# Calculated longitudinal speed of sound, elastic constant C11, Young's modulus and maximum zone-centre phonon frequency without LO shift of crystals that contain palladium

The following table gives calculated values of the longitudinal speed of sound, elastic constant C11, Young's modulus and maximum zone-centre phonon frequency without LO shift for 10 crystals that contain palladium. All calculations were carried out with PBE in VASP 6.6.1.

```
crystal	structure	longitudinal speed of sound (km/s)	C11 (GPa)	Young's modulus (GPa)	max. phonon at Γ, no LO shift (cm⁻¹)
Co3PdSi4	R3	6.652	312.0	218.74	394.2
PdS	P4_2/mmc	4.628	140.8	59.09	387.7
MgPd3	Cu3Au type	4.476	156.7	107.62	246.5
NaScPd2	P4/mmm	3.611	76.0	57.44	228.8
CaPdBr6	R-3	2.702	28.1	23.21	226.6
AlPd	CsCl type	5.425	190.9	138.72	223.7
PdPt3	Cu3Au type	4.081	287.1	163.28	197.3
LaPd3	Cu3Au type	4.120	165.8	121.10	146.9
YCdPd	half-Heusler	3.694	107.5	50.76	142.3
InPd	CsCl type	3.845	131.4	77.46	131.8
```

The elastic constant C11 and the Young's modulus went largely together: a higher elastic constant C11 usually came with a higher Young's modulus. An exception was found in PdS and InPd. Although the elastic constant C11 was higher for PdS (140.8 GPa) than for InPd (131.4 GPa), the Young's modulus of PdS was lower: 59.09 GPa against 77.46 GPa. The values of the Young's modulus spanned the range between CaPdBr6, with 23.21 GPa, and Co3PdSi4, with 218.74 GPa.